The workflow computed maximum zone-centre phonon frequency without LO shift, volume per atom and minimum optical phonon frequency for 15 crystals of four elements. It used PET-OMat-S as the method and UPET as the program. The results are collected in the following table.

```
crystal              max. phonon at Γ, no LO shift (cm⁻¹)  volume per atom (Å³)  min. optical phonon at Γ (cm⁻¹)
Zn2Cd2Te3Se (P3m1)                                 202.52                 31.38                               26
GeSn4Te4S (R3m)                                    195.62                 30.70                               24
AlCdSbSe (R3m)                                     328.87                 29.92                               40
SrCaMg4Sb4 (P2/m)                                  255.49                 29.85                               61
Zn2Hg2TeSe3 (Fmm2)                                 188.89                 28.48                               26
MnCdTeSe (P3m1)                                    159.69                 24.39                               58
Na2AsH2Cl (Pm)                                    1913.19                 20.41                            -1971
La2Ga4FeNi (Amm2)                                  255.07                 20.29                               60
NaCu3Ru2S6 (C2/m)                                  425.31                 19.89                              -31
ZrTaIr2Si2 (Pmn2_1)                                412.71                 15.54                               88
TiMoSi3Ge (C2)                                     412.80                 14.28                              151
LaMg2TaN4 (I-4m2)                                  622.62                 13.10                             -223
IrRu2MoO8 (Cmm2)                                   666.48                 11.01                              173
Al2FeBi3O9 (P4/mmm)                                746.77                 11.01                             -180
Al4GaBN6 (Cm)                                      899.45                 10.02                             -239
```

Sorting by volume per atom gives a rough picture of the maximum zone-centre phonon frequency without LO shift. Crystals with a larger volume per atom mostly have a lower maximum zone-centre phonon frequency without LO shift. Compare Na2AsH2Cl with TiMoSi3Ge. The volume per atom is 20.41 Å³ for Na2AsH2Cl and 14.28 Å³ for TiMoSi3Ge, so it is larger for Na2AsH2Cl. The maximum zone-centre phonon frequency without LO shift is 1913.19 cm⁻¹ for Na2AsH2Cl and 412.80 cm⁻¹ for TiMoSi3Ge, which is higher for Na2AsH2Cl. A further exception concerns Zn2Cd2Te3Se and MnCdTeSe. Of the two, Zn2Cd2Te3Se has the larger volume per atom: 31.38 Å³ compared with 24.39 Å³. Yet the maximum zone-centre phonon frequency without LO shift of Zn2Cd2Te3Se is higher than that of MnCdTeSe: 202.52 cm⁻¹ compared with 159.69 cm⁻¹.

Read negative phonon frequencies as imaginary frequencies. Their presence shows that the structure is not stable in the form calculated.